**Values of band gaps for crystals that contain titanium**

This table gives calculated band gaps for 13 crystals that contain titanium. The calculations used HSE06 and were run in Quantum ESPRESSO 7.5. Before these calculations, all structures had been relaxed using PBEsol. The mean atomic mass is not a calculated result but follows directly from the chemical formula.

<table>
<tr><th>crystal</th><th>structure</th><th>mean atomic mass (u)</th><th>band gap (eV)</th></tr>
<tr><td>Ti2SiO6</td><td>C2</td><td>24.4</td><td>5.46</td></tr>
<tr><td>Sr2HfTiO6</td><td>P4/mmm</td><td>49.8</td><td>3.93</td></tr>
<tr><td>TiO2</td><td>P4_2/mnm</td><td>26.6</td><td>3.41</td></tr>
<tr><td>TiSi2O6</td><td>C2</td><td>22.2</td><td>6.12</td></tr>
<tr><td>SrTiO3</td><td>Amm2</td><td>36.7</td><td>3.42</td></tr>
<tr><td>TiSiO4</td><td>Pmc2_1</td><td>23.3</td><td>5.48</td></tr>
<tr><td>CaTiO3</td><td>Pnma</td><td>27.2</td><td>3.97</td></tr>
<tr><td>TiNiSi</td><td>half-Heusler</td><td>44.9</td><td>1.09</td></tr>
<tr><td>Ba2HfTiO6</td><td>Amm2</td><td>59.7</td><td>4.24</td></tr>
<tr><td>TiSiO4</td><td>F-43m</td><td>23.3</td><td>5.91</td></tr>
<tr><td>KLaTi2O6</td><td>P4/mmm</td><td>37.0</td><td>3.35</td></tr>
<tr><td>SrTiO3</td><td>R3m</td><td>36.7</td><td>3.43</td></tr>
<tr><td>TiO2</td><td>P6_222</td><td>26.6</td><td>5.07</td></tr>
</table>

The largest band gap belongs to TiSi2O6 (6.12 eV), the smallest to TiNiSi (1.09 eV). Crystals with a larger band gap generally have a lower mean atomic mass. Against this tendency, the mean atomic mass of Ba2HfTiO6 is higher than that of TiO2 (P4_2/mnm), 59.7 u as opposed to 26.6 u, even though Ba2HfTiO6 has the larger band gap of the two (4.24 eV as opposed to 3.41 eV). In terms of band gap, Sr2HfTiO6 (3.93 eV) and CaTiO3 (3.97 eV) are almost indistinguishable. Their mean atomic mass, however, is 49.8 u and 27.2 u respectively.